## Table of density of states near the Fermi level, maximum shift of a host atom, outward shift of the neighbours and maximum atomic spin moment for cobalt vacancies in crystals that contain cobalt

The density of states near the Fermi level, maximum shift of a host atom, outward shift of the neighbours and maximum atomic spin moment given here for 14 cobalt vacancies in crystals that contain cobalt are calculated values, obtained with PBEsol in the unnamed code.

| crystal | crystal structure | defect | DOS within 0.4 eV of the Fermi level (states/eV per atom) | max. shift of a host atom (Å) | mean outward shift of neighbours (Å) | max. spin moment of an atom (μB) |
|---|---|---|---|---|---|---|
| TaCo2 | R-3m | Co vacancy (site 2 of 2), +1% biaxial strain in the (111) plane, cell of 23 atoms | 1.431 | 0.074 | -0.07 | 0.072 |
| Co5Ni4 | I4/mmm | Co vacancy (next to 6 Co and 6 Ni), cell of 26 atoms | 1.141 | 0.021 | -0.01 | 1.772 |
| CrCoS2Br2 | – | Co vacancy, sheet, cell of 35 atoms | 0.393 | 0.344 | 0.14 | 2.498 |
| CoNiCu | P3m1 | Co vacancy, cell of 26 atoms | 1.048 | 0.053 | -0.02 | 1.681 |
| VAlCo2 | Heusler | Co vacancy, cell of 31 atoms | 0.747 | 0.089 | -0.07 | 0.971 |
| LiCo2 | P6_3/mmc | Co vacancy (site 1 of 2), cell of 35 atoms | 0.986 | 0.053 | -0.05 | 1.764 |
| TiCoF6 | Fm-3m | Co vacancy, cell of 31 atoms | 0.337 | 0.105 | 0.11 | 2.855 |
| CoAg | R-3m | Co vacancy, cell of 31 atoms | 1.100 | 0.201 | 0.04 | 1.827 |
| Co2AuSn | Pmmm | Co vacancy (site 1 of 2), +1% biaxial strain in the (100) plane, cell of 31 atoms | 1.129 | 0.116 | 0.00 | 0.884 |
| Al2Co3GeO8 | Imm2 | Co vacancy (4-fold site), cell of 27 atoms | 0.361 | 0.220 | 0.11 | 2.163 |
| Al2CoAg | P4/mmm | Co vacancy, cell of 31 atoms | 0.364 | 0.092 | -0.07 | 0.470 |
| TiTa2NbCo8 | P3m1 | Co vacancy (site 3 of 4), cell of 35 atoms | 1.399 | 0.139 | -0.10 | 0.840 |
| FeCo2Pt | Pmmm | Co vacancy, cell of 31 atoms | 1.126 | 0.101 | -0.02 | 2.743 |
| Th2Co17 | R-3m | Co vacancy (site 3 of 4), cell of 37 atoms | 1.228 | 0.092 | -0.06 | 1.627 |

Crystals with a larger maximum atomic spin moment tend to have a larger outward shift of the neighbours as well. One departure is seen for the Co vacancy in LiCo2, whose maximum atomic spin moment of 1.764 μB is larger than the 0.884 μB of the Co vacancy in Co2AuSn, while its outward shift of the neighbours of -0.05 Å is smaller than the 0.00 Å of the Co vacancy in Co2AuSn. Values of outward shift of the neighbours extend from -0.10 Å, calculated for the Co vacancy in TiTa2NbCo8, up to 0.14 Å, calculated for the Co vacancy in CrCoS2Br2.